### Results for crystals that contain tin: Poisson's ratio, longitudinal speed of sound, mean nearest-neighbour distance and bulk modulus

In the table that follows, 7 crystals that contain tin are listed together with their Poisson's ratio, longitudinal speed of sound, mean nearest-neighbour distance and bulk modulus. These values were not measured but calculated, with PBEsol in VASP.

```
crystal            Poisson's ratio  longitudinal speed of sound (km/s)  mean nearest-neighbour distance (Å)  bulk modulus (GPa)
Ge2SnN4 (R3m)               0.2465                                 7.4                               1.9814               205.4
SiSn2PbO8 (Cmmm)            0.2985                                 6.6                               1.9276               193.4
Ge5SnC6 (P31m)              0.1871                                 7.7                               1.9881               175.7
Sc2SiSnO7 (Cm)              0.3215                                 6.8                               1.8228               122.8
ZnCdNiSn (P3m1)             0.3740                                 3.7                               2.5152                77.9
Li2SnO3 (Cmc2_1)            0.3057                                 4.8                               1.9432                60.3
CsRbSnBr6 (F-43m)           0.2712                                 2.2                               2.8807                12.0
```

The values of the bulk modulus spanned the range between CsRbSnBr6, with 12.0 GPa, and Ge2SnN4, with 205.4 GPa. In most cases, a crystal with a higher longitudinal speed of sound than another also had a higher bulk modulus. One exception was Ge5SnC6: its longitudinal speed of sound was higher than that of Ge2SnN4 (7.7 km/s against 7.4 km/s), yet its bulk modulus, 175.7 GPa, was lower than the 205.4 GPa of Ge2SnN4.